## Results for single layers: mean nearest-neighbour distance and effective electron mass

Below are the mean nearest-neighbour distance and effective electron mass of 7 single layers. All values come from calculations with LDA in Quantum ESPRESSO.

\begin{tabular}{lrr}
\hline
crystal & mean nearest-neighbour distance (Å) & electron mass (mₑ) \\
\hline
BN & 1.44 & 0.924 \\
SiF4 & 1.65 & 0.631 \\
SiS2 & 2.29 & 0.259 \\
Sn2Se3S & 2.63 & 0.306 \\
PbBrF & 2.69 & 0.417 \\
Pb2SeS & 2.72 & 0.140 \\
Sb2Te2Se & 2.92 & 0.096 \\
\hline
\end{tabular}

- Of the crystals in the table, Sb2Te2Se has the largest mean nearest-neighbour distance (2.92 Å) and BN has the smallest mean nearest-neighbour distance (1.44 Å).
- Crystals with a larger effective electron mass tend to have a smaller mean nearest-neighbour distance, though not without exception.
- The trend does not hold for PbBrF and SiS2. Although PbBrF has the larger effective electron mass, 0.417 mₑ compared with 0.259 mₑ, its mean nearest-neighbour distance of 2.69 Å is larger than that of SiS2, 2.29 Å.